**Table of effective hole mass, mean nearest-neighbour distance and effective electron mass for crystals of space group P3m1**

The effective hole mass, mean nearest-neighbour distance and effective electron mass given here for 8 crystals of space group P3m1 are calculated values, obtained with PBE in Quantum ESPRESSO. The mean atomic mass listed in the table is obtained from the formula alone.

| crystal | hole mass (mₑ) | mean nearest-neighbour distance (Å) | mean atomic mass (u) | electron mass (mₑ) |
|---|---|---|---|---|
| AlGa5P6 | 0.267 | 2.385 | 46.8 | 0.17 |
| Al2GaAsP2 | 0.210 | 2.401 | 43.4 | 0.36 |
| Al2GaAs2P | 0.182 | 2.429 | 50.8 | 0.09 |
| Ga2InAsP2 | 0.092 | 2.446 | 65.2 | 0.04 |
| GaIn2P3 | 0.119 | 2.480 | 65.4 | 0.05 |
| NaLiSe2 | 1.012 | 2.678 | 47.0 | 0.21 |
| NaBiTeSe | 0.319 | 2.871 | 109.6 | 0.53 |
| Pb2SbBr | 0.480 | 3.127 | 154.0 | 0.38 |

The effective electron mass ranges from 0.04 mₑ for Ga2InAsP2 to 0.53 mₑ for NaBiTeSe. A general tendency is observed for the effective electron mass and the effective hole mass to rise together. An exception is formed by NaBiTeSe and NaLiSe2: NaBiTeSe has the larger effective electron mass (0.53 mₑ against 0.21 mₑ), yet its effective hole mass is smaller (0.319 mₑ against 1.012 mₑ). The mean effective electron mass is 0.14 mₑ among the 5 crystals that contain gallium and 0.37 mₑ among the others.